This table covers 12 films that contain oxygen. For each one it gives the electron affinity, ionisation energy and band gap. We calculated these with PW91, using GPAW. The crystal structures were relaxed with PBEsol before these calculations.

```
crystal       crystal structure                   film  electron affinity (eV)  ionisation energy (eV)  band gap (eV)
BeO(11-20)             wurtzite                 13.5 Å                     1.4                   7.387           6.03
HfO2(101)                     –  9 Å, O at the surface                     2.5                   6.796           4.26
Bi2SeO2(101)             I4/mmm                  7.4 Å                     2.8                   4.534           1.70
LiGaO2(100)              Pna2_1                  8.1 Å                     3.7                   5.770           2.04
SiO2(0001)               P3_221                  5.4 Å                     4.3                   8.046           3.71
BiVO4(110)             I4_1/amd                  5.2 Å                     4.5                   7.652           3.14
MnWO4(001)                 P2/c                  7.5 Å                     4.5                   5.210           0.68
Ga2O3(100)                 C2/m                 11.9 Å                     4.8                   7.099           2.27
HfTiO4(110)              I4_1md                  7.1 Å                     5.2                   7.691           2.46
SnSiO4(010)                Cmmm                 16.1 Å                     5.7                   7.046           1.36
SnO2(001)                rutile                  6.4 Å                     6.1                   6.988           0.90
GeSnO4(010)                Cmmm                 13.1 Å                     6.5                   7.372           0.87
```

Of all the crystals, BeO(11-20) has the largest band gap (6.03 eV). MnWO4(001) has the smallest band gap (0.68 eV). In most cases, a larger band gap goes with a smaller electron affinity. There may be exceptions. An exception is BiVO4(110). Its band gap is larger than that of Bi2SeO2(101), at 3.14 eV against 1.70 eV. Its electron affinity is larger, though, at 4.5 eV against 2.8 eV.